## Defect formation energy and gap between filled and empty levels of point defects in crystals that contain tellurium

The 8 point defects in crystals that contain tellurium in the table below were treated with PBE+D3(BJ) in VASP, and their calculated defect formation energy and gap between filled and empty levels are listed.

| crystal | crystal structure | defect | defect formation energy (eV) | gap between filled and empty levels (eV) |
|---|---|---|---|---|
| BiSb3Te5Se | R3m | Sb vacancy (site 3 of 3), cell of 29 atoms | 2.001 | 0.000 |
| TeSe | P3_221 | Cu interstitial, cell of 25 atoms | 1.095 | 0.000 |
| Ga2TeSe | P3m1 | Cu interstitial, cell of 49 atoms | 1.445 | 0.000 |
| GaTlGe2Te2 | R3m | Te vacancy (next to 3 Tl), cell of 23 atoms | 0.748 | 0.000 |
| Ga2TeS | P-6m2 | Te-on-S antisite, +1.5% biaxial strain in the (0001) plane, cell of 32 atoms | 0.541 | 0.035 |
| Ga2In2TeSe3 | P3m1 | Se-on-Te antisite, cell of 32 atoms | −0.685 | 0.127 |
| Bi3SbTe5S | Cm | O interstitial, cell of 31 atoms | −0.718 | 0.262 |
| BiSb3Te4S2 | R3m | S-on-Te antisite (site 3 of 4), cell of 30 atoms | −0.253 | 0.347 |

Of the crystals considered, the Sb vacancy in BiSb3Te5Se has the highest defect formation energy, at 2.001 eV, whereas the O interstitial in Bi3SbTe5S, at −0.718 eV, has the lowest. In general, the gap between filled and empty levels tends to be smaller where the defect formation energy is higher. The S-on-Te antisite in BiSb3Te4S2 and the Se-on-Te antisite in Ga2In2TeSe3 depart from this pattern: with −0.253 eV against −0.685 eV, the S-on-Te antisite in BiSb3Te4S2 has the higher defect formation energy, yet its gap between filled and empty levels of 0.347 eV is larger than the 0.127 eV found for the Se-on-Te antisite in Ga2In2TeSe3. Averaged over the 3 crystals that contain sulfur, the defect formation energy is −0.143 eV. For the other crystals the mean is 0.921 eV.

Only neutral defects are considered, and atoms are taken from or returned to the pure elements.